Calculated densities of states near the Fermi level for crystals that contain oxygen

Using VASP with TM, the densities of states near the Fermi level were calculated for 9 crystals that contain oxygen, and the results are collected in the table below. Before these calculations, the crystal structures were relaxed with r2SCAN, which is another method. The column with the mean atomic mass follows from the formula alone and is not a calculated result.

| crystal | mean atomic mass (u) | DOS within 0.2 eV of the Fermi level (states/eV per atom) |
|---|---|---|
| CoPtO2 (R-3m) | 72 | 0.1 |
| Sr2ZrNbO6 (I4/m) | 46 | 0.2 |
| LaNiO3 (R-3c) | 49 | 0.3 |
| NiBiO3 (R-3c) | 63 | 0.4 |
| RuO3 (P6_322) | 37 | 0.4 |
| InCuGe2O6 (R3) | 42 | 0.5 |
| Ba2IrO4 (I4/mmm) | 76 | 0.5 |
| CuPtO2 (R-3m) | 73 | 0.8 |
| Sc6In2O (Fm-3m) | 57 | 1.1 |

Among these crystals, the density of states near the Fermi level is highest for Sc6In2O (1.1 states/eV per atom) and lowest for CoPtO2 (0.1 states/eV per atom). Comparing the mean atomic mass with the density of states near the Fermi level does not show a clear pattern in this table. Although the mean atomic mass of CoPtO2 (72 u) is almost equal to that of CuPtO2 (73 u), the density of states near the Fermi level differs clearly: 0.1 states/eV per atom against 0.8 states/eV per atom.